### Data on mean nearest-neighbour distance, work function and surface energy for films that contain germanium

The table lists the mean nearest-neighbour distance, work function and surface energy of 11 films that contain germanium, calculated with PBEsol in GPAW 26.7.0.

<table>
<tr><th>crystal</th><th>crystal structure</th><th>film</th><th>mean nearest-neighbour distance (Å)</th><th>work function (eV)</th><th>surface energy (J/m²)</th></tr>
<tr><td>SiGeAs2O(010)</td><td>Cc</td><td>9.5 Å</td><td>1.9885</td><td>5.1</td><td>0.6</td></tr>
<tr><td>Ge3C(11-20)</td><td>P-6m2</td><td>3.6 Å</td><td>2.0549</td><td>4.7</td><td>0.3</td></tr>
<tr><td>Si2Ge2SnC(100)</td><td>Imm2</td><td>7.2 Å</td><td>2.1827</td><td>4.8</td><td>0.8</td></tr>
<tr><td>FeGe(10-10)</td><td>P6/mmm</td><td>11.3 Å</td><td>2.4095</td><td>4.6</td><td>1.7</td></tr>
<tr><td>NiRuGe4(11-20)</td><td>R-3m</td><td>6.1 Å</td><td>2.4369</td><td>4.6</td><td>1.1</td></tr>
<tr><td>PdGe(010)</td><td>Pnma</td><td>7.0 Å</td><td>2.4504</td><td>4.6</td><td>1.4</td></tr>
<tr><td>TiSiGe(010)</td><td>P2_1/c</td><td>7.3 Å</td><td>2.5017</td><td>4.0</td><td>2.1</td></tr>
<tr><td>VGe2(0001)</td><td>P6_222</td><td>10.9 Å</td><td>2.5316</td><td>4.3</td><td>1.8</td></tr>
<tr><td>W2Si3Ge(010)</td><td>Cmmm</td><td>11.9 Å</td><td>2.5724</td><td>4.5</td><td>2.4</td></tr>
<tr><td>TiNbGe2(100)</td><td>Cmmm</td><td>3.6 Å</td><td>2.5860</td><td>3.7</td><td>2.0</td></tr>
<tr><td>WGe2(001)</td><td>I4/mmm</td><td>16.4 Å</td><td>2.6744</td><td>4.5</td><td>1.8</td></tr>
</table>

Crystals with a larger work function tend to have a lower surface energy. The trend does not hold for W2Si3Ge(010) and TiNbGe2(100). Although the work function of W2Si3Ge(010) is larger (4.5 eV versus 3.7 eV), its surface energy, 2.4 J/m², is higher than that of TiNbGe2(100), 2.0 J/m². W2Si3Ge(010) has the highest surface energy in the table at 2.4 J/m², while Ge3C(11-20) has the lowest at 0.3 J/m².